## Calculated electron affinity and surface energy of films with (110) faces

Listed here are 7 films with (110) faces with their electron affinity and surface energy, each obtained from a PBEsol calculation in VASP.

```
crystal       crystal structure    film  electron affinity (eV)  surface energy (J/m²)
Rb4HCl3(110)             P4/mmm  12.9 Å                   0.935                    0.1
GaAs(110)           zinc blende  16.0 Å                   4.087                    0.7
BaO2(110)                I4/mmm  16.0 Å                   1.114                    0.4
CdS(110)            zinc blende   8.3 Å                   4.334                    0.4
Ba2AgSb(110)            Heusler  11.6 Å                   2.717                    0.5
BP(110)             zinc blende  11.2 Å                   5.404                    2.2
RbBr(110)             rock salt  14.5 Å                   1.707                    0.2
```

For surface energy, the range runs from 0.1 J/m² for Rb4HCl3(110) up to 2.2 J/m² for BP(110). In general, the electron affinity is larger where the surface energy is higher, with some exceptions. Against this trend, Ba2AgSb(110) has a higher surface energy than CdS(110) (0.5 J/m² and 0.4 J/m²), but its electron affinity of 2.717 eV is smaller than the 4.334 eV of CdS(110).